For this sheet I ran PBEsol calculations in FLEUR on 10 crystals of two elements. The table gives the resulting densities of states near the Fermi level. The structures used here had already been relaxed with LDA. The mean atomic mass is not a result of my calculations. It follows directly from the formula.

| crystal | structure | DOS within 0.2 eV of the Fermi level (states/eV per atom) | mean atomic mass (u) |
|---|---|---|---|
| NbO2 | rutile | 0.49 | 41.6 |
| NbO2 | P4_2/mnm | 0.50 | 41.6 |
| RuO2 | rutile | 0.54 | 44.4 |
| Ni2Cu5 | R-3m | 0.53 | 62.2 |
| AlRu | P2_13 | 0.74 | 64.0 |
| NiMo2 | fluorite | 1.26 | 83.5 |
| LiAg7 | Fm-3m | 0.28 | 95.3 |
| WMo | Cmmm | 0.53 | 139.9 |
| W3Mo | Cmmm | 0.50 | 161.9 |
| Tl3Pb | P6_3/mmc | 0.49 | 205.1 |

I find the highest density of states near the Fermi level for NiMo2 (1.26 states/eV per atom) and the lowest for LiAg7 (0.28 states/eV per atom). In this table I find no clear relation between the mean atomic mass and the density of states near the Fermi level. I average the density of states near the Fermi level separately: 0.76 states/eV per atom for the 3 crystals that contain molybdenum, and 0.51 states/eV per atom for the rest.